# Crystals that contain boron, elastic constant C33, Young's modulus and volume per atom

Calculated elastic constant C33, Young's modulus and volume per atom for 14 crystals that contain boron (MACE-MPA-0, MACE 0.3.16).

| crystal | structure | C33 (GPa) | Young's modulus (GPa) | volume per atom (Å³) |
|---|---|---|---|---|
| HfB2 | P6/mmm | 421.2 | 521 | 10.0 |
| MnFeB2 | I-4m2 | 513.6 | 481 | 7.7 |
| WB2 | P6_3/mmc | 587.6 | 474 | 9.3 |
| AlBN2 | P3m1 | 589.3 | 321 | 8.3 |
| B2PN | R3m | 521.5 | 294 | 9.0 |
| Ta2B | CdI2 type | 393.0 | 207 | 14.6 |
| LaYRu6B4 | P6/mmm | 348.4 | 179 | 13.7 |
| LaDyRu6B4 | P6/mmm | 351.9 | 176 | 13.6 |
| SiPbB2O6 | R-3 | 147.6 | 171 | 10.6 |
| B7Sb3P4 | R3m | 291.4 | 155 | 14.6 |
| TiCdB2O6 | R-3 | 138.6 | 154 | 10.5 |
| GaBP2 | R3m | 228.8 | 119 | 15.8 |
| B2AsPO8 | I-4 | 121.0 | 107 | 11.7 |
| AlB2Sb2As | P3m1 | 151.1 | 106 | 20.1 |

In crystals whose volume per atom is larger, the Young's modulus is mostly lower. Compare Ta2B with TiCdB2O6: Ta2B has the larger volume per atom (14.6 Å³ against 10.5 Å³) but the higher Young's modulus (207 GPa against 154 GPa). AlB2Sb2As has the largest volume per atom, at 20.1 Å³. MnFeB2 has the smallest, at 7.7 Å³.